Minimum direct gap and surface energy of films that contain zinc from calculation

For 11 films that contain zinc, the minimum direct gap and surface energy were calculated with PBE using VASP and are given below.

| crystal | crystal structure | film | minimum direct gap (eV) | surface energy (J/m²) |
|---|---|---|---|---|
| MgZnSeS(11-20) | P3m1 | 16.1 Å | 2.18 | 0.3 |
| Mg2ZnHgTe4(11-20) | R3m | 4.6 Å | 2.12 | 0.2 |
| MgZnCd2Te4(010) | Cm | 6.9 Å | 1.70 | 0.2 |
| Mg2ZnCdO4(010) | Cm | 8.4 Å | 1.62 | 1.0 |
| ZnAg2SiSe4(100) | I-4 | 12.0 Å | 1.39 | 0.3 |
| BaZnPF(100) | P4/nmm | 8.3 Å | 1.19 | 0.5 |
| ZnCdHgSe3(11-20) | P3m1 | 8.6 Å | 1.10 | 0.2 |
| Zn2Hg3Te3Se2(11-20) | R3m | 6.7 Å | 0.98 | 0.1 |
| ZnHg2Te2Se(100) | I-4m2 | 6.7 Å | 0.80 | 0.2 |
| ZnSnO3(100) | C2/m | 19.0 Å | 0.61 | 0.6 |
| CaZn2Sb2(10-11) | P-3m1 | 13.8 Å | 0.46 | 0.3 |

Among these crystals, the minimum direct gap is largest for MgZnSeS(11-20), at 2.18 eV, and smallest for CaZn2Sb2(10-11), at 0.46 eV. Within this set, knowing the minimum direct gap of a crystal says little about its surface energy. A mean minimum direct gap of 1.91 eV is found for the 4 crystals that contain magnesium, against 0.93 eV for the remaining ones.